## Density, minimum optical phonon frequency and lattice parameter c for crystals of space group R3c that contain oxygen

Included here are 10 crystals of space group R3c that contain oxygen, each with its density, minimum optical phonon frequency and lattice parameter c. The calculations were carried out in UPET 0.3.1 at the PET-OMAD-S level.

\begin{tabular}{lrrr}
\hline
crystal & density (g/cm³) & min. optical phonon at Γ (cm⁻¹) & c (Å) \\
\hline
ScAlO3 & 4.08 & 236.23 & 13.1684 \\
LiNbO3 & 4.67 & 155.74 & 13.8380 \\
ScGaO3 & 5.10 & 166.52 & 13.7493 \\
AlGaO3 & 5.27 & 191.94 & 13.2022 \\
ScInO3 & 5.67 & 137.61 & 14.4051 \\
GaInO3 & 6.98 & 133.30 & 13.8049 \\
LiTaO3 & 7.47 & 140.80 & 13.7723 \\
LiOsO3 & 8.43 & 161.61 & 13.2567 \\
AlBiO3 & 8.56 & 79.22 & 13.2622 \\
NiBiO3 & 9.43 & 95.01 & 13.1151 \\
\hline
\end{tabular}

- There is a broad tendency for a higher minimum optical phonon frequency to go with a lower density.
- LiOsO3 and ScInO3 go against this tendency. The minimum optical phonon frequency of LiOsO3 is higher (161.61 cm⁻¹ compared with 137.61 cm⁻¹), but its density, at 8.43 g/cm³, is higher than the 5.67 g/cm³ of ScInO3.
- The 3 crystals that contain scandium have a mean density of 4.95 g/cm³. For the remaining entries the mean is 7.26 g/cm³.